### Data brief: elastic constant C44 and maximum zone-centre phonon frequency without LO shift of crystals of four elements

Using PET-OMAD-S in UPET, the elastic constant C44 and maximum zone-centre phonon frequency without LO shift were calculated for 10 crystals of four elements, and the results are tabulated below. Mean atomic masses are taken from the formulae, not from the calculations. Some of these crystals exist only on paper, and calculations like these do not show which of them can be made.

<table>
<tr><th>crystal</th><th>structure</th><th>C44 (GPa)</th><th>mean atomic mass (u)</th><th>max. phonon at Γ, no LO shift (cm⁻¹)</th></tr>
<tr><td>Ba2CuClO2</td><td>R-3m</td><td>11.52</td><td>67.6</td><td>641.4</td></tr>
<tr><td>AlIn4Sb3As2</td><td>R3m</td><td>19.75</td><td>100.1</td><td>311.2</td></tr>
<tr><td>HfSiGeC</td><td>P3m1</td><td>44.20</td><td>72.8</td><td>638.7</td></tr>
<tr><td>MgCd3SeS3</td><td>R3m</td><td>13.85</td><td>67.1</td><td>326.7</td></tr>
<tr><td>NaGaSnS4</td><td>I-4</td><td>8.99</td><td>48.5</td><td>359.0</td></tr>
<tr><td>TaW2Mo3N6</td><td>P3m1</td><td>42.87</td><td>76.7</td><td>725.3</td></tr>
<tr><td>Sc2Pb2P2C</td><td>P-6m2</td><td>9.23</td><td>82.6</td><td>439.9</td></tr>
<tr><td>NbMoCN</td><td>P3m1</td><td>193.63</td><td>53.7</td><td>703.8</td></tr>
<tr><td>Sc2AlIn2N5</td><td>R3m</td><td>107.97</td><td>41.7</td><td>654.7</td></tr>
<tr><td>Cu2Ag2TeSe</td><td>P4mm</td><td>0.67</td><td>91.6</td><td>160.9</td></tr>
</table>

On the whole, the elastic constant C44 rises with the maximum zone-centre phonon frequency without LO shift. Compare Sc2Pb2P2C with AlIn4Sb3As2: the maximum zone-centre phonon frequency without LO shift is 439.9 cm⁻¹ against 311.2 cm⁻¹, so higher for Sc2Pb2P2C, while the elastic constant C44 of Sc2Pb2P2C is lower, 9.23 GPa against 19.75 GPa.